Crystals of space group P4/mmm, calculated density, elastic constant C33 and shear modulus

Below are density, elastic constant C33 and shear modulus of 7 crystals of space group P4/mmm. We calculated them with UPET 0.3.1 at the PET-OMat-S level.

| crystal | density (g/cm³) | C33 (GPa) | shear modulus (GPa) |
|---|---|---|---|
| KGdIr2S6 | 6.30 | 180 | 29.5 |
| Ti2AgPt | 10.10 | 189 | 54.8 |
| ZnCdO2 | 7.17 | 194 | 47.8 |
| Ca4Sc2Mn2O11 | 3.79 | 207 | 68.5 |
| Ga2Co | 7.50 | 222 | 52.7 |
| MnAl2 | 3.77 | 256 | 68.5 |
| Ru2WMo | 13.41 | 379 | 112.4 |

In this table, shear modulus and elastic constant C33 tend to rise together. An example against the trend: Ti2AgPt has a shear modulus of 54.8 GPa, ZnCdO2 one of 47.8 GPa. The elastic constant C33 of Ti2AgPt is 189 GPa, which is lower than 194 GPa for ZnCdO2.